# Table of Poisson's ratio, transverse speed of sound and Young's modulus for crystals that contain gallium

The table below holds the Poisson's ratio, transverse speed of sound and Young's modulus for 19 crystals that contain gallium. All values are computed with PBE in SIESTA 5.4.2. These results do not establish that all of the crystals can be produced. Some of them have so far only been described on paper.

| crystal | Poisson's ratio | transverse speed of sound (km/s) | Young's modulus (GPa) |
|---|---|---|---|
| Sc3GaC (Pm-3m) | 0.164 | 4.7 | 202 |
| GaPt3 (Cu3Au type) | 0.336 | 2.1 | 202 |
| Mg3GaN (Pm-3m) | 0.211 | 4.0 | 125 |
| YGaO3 (P3m1) | 0.262 | 2.9 | 114 |
| AlGaF6 (R-3) | 0.088 | 3.7 | 111 |
| Ga3As2P (I-4m2) | 0.229 | 3.1 | 109 |
| Al2GaAs3 (I-4m2) | 0.242 | 3.2 | 99 |
| GaAlAs2 (P3m1) | 0.247 | 3.0 | 99 |
| GaF3 (R-3c) | 0.136 | 3.2 | 98 |
| GaAlSb2 (P-4m2) | 0.239 | 2.5 | 73 |
| Ga3InSb2As2 (Amm2) | 0.249 | 2.4 | 73 |
| AlGa2Sb3 (I-4m2) | 0.235 | 2.5 | 72 |
| GaAs (rock salt) | 0.341 | 2.1 | 69 |
| GaIn2Sb3 (Cc) | 0.267 | 2.0 | 54 |
| Ga2HgS4 (I-4) | 0.260 | 2.1 | 53 |
| Cs2NaGaF6 (Fm-3m) | 0.277 | 2.1 | 49 |
| Cs2GaTlF6 (Fm-3m) | 0.328 | 1.7 | 40 |
| Ga2HgTe4 (I-4) | 0.246 | 1.6 | 39 |
| Na6ZnGa2 (R-3m) | 0.314 | 1.7 | 19 |

As a rule, the Young's modulus is higher where the transverse speed of sound is higher, though not in every case. Compare GaF3 with GaPt3. With 3.2 km/s against 2.1 km/s, GaF3 has a higher transverse speed of sound, yet its Young's modulus of 98 GPa is lower than the 202 GPa of GaPt3.